The table lists the gap between filled and empty levels and defect formation energy of 14 point defects in crystals that contain sulfur, all calculated with PBEsol in Quantum ESPRESSO 7.5.

| crystal | crystal structure | defect | gap between filled and empty levels (eV) | defect formation energy (eV) |
|---|---|---|---|---|
| MgZnCdS3 | P3m1 | Mg-on-Zn antisite, cell of 24 atoms | 1.81 | -1.3 |
| Zn6TeSe3S2 | P3m1 | S-on-Se antisite (site 1 of 3), cell of 36 atoms | 0.23 | -0.3 |
| Sn2SeS3 | Imm2 | S-on-Se antisite, cell of 24 atoms | 0.63 | -0.2 |
| Cd2SeS | R3m | S-on-Se antisite, cell of 28 atoms | 0.62 | -0.2 |
| Zn2Cd2Se3S | Pm | S-on-Se antisite (site 3 of 3), cell of 32 atoms | 0.82 | -0.1 |
| Pb2SeS | P3m1 | Se-on-S antisite, cell of 36 atoms | 1.02 | 0.0 |
| Pb4TeSe2S | Pmm2 | Te-on-S antisite, cell of 32 atoms | 0.04 | 0.3 |
| Be3CdSe3S | R3m | Se-on-S antisite, cell of 32 atoms | 2.54 | 0.4 |
| AlGaIn2S6 | R3 | H interstitial, cell of 31 atoms | 0.00 | 0.9 |
| Cu2ZnSnS4 | I-42m | Cu-on-Sn antisite, cell of 32 atoms | 0.00 | 1.2 |
| Ge3Te2S | Cm | Te vacancy (site 2 of 2), cell of 23 atoms | 0.38 | 2.1 |
| SnPbSeS | R3m | Sn-on-S antisite, cell of 28 atoms | 0.00 | 2.2 |
| Zn3CdSeS3 | P3m1 | Zn vacancy (next to 4 S), +3% biaxial strain in the (0001) plane, cell of 31 atoms | 0.00 | 3.9 |
| Ca6SeSO4 | P-3m1 | Ca vacancy (next to 3 O and 3 S), cell of 35 atoms | 0.00 | 5.4 |

For the gap between filled and empty levels, the mean is 1.16 eV over the 5 crystals that contain cadmium and 0.26 eV over all others. There is a tendency for the defect formation energy to be lower in crystals whose gap between filled and empty levels is larger. The Se-on-S antisite in Be3CdSe3S and the S-on-Se antisite in Zn6TeSe3S2 go against the tendency. With 2.54 eV against 0.23 eV, the gap between filled and empty levels of the Se-on-S antisite in Be3CdSe3S is larger, while its defect formation energy, 0.4 eV, is higher than that of the S-on-Se antisite in Zn6TeSe3S2, -0.3 eV. The defects are neutral, and their energies refer to atoms exchanged with the pure elements.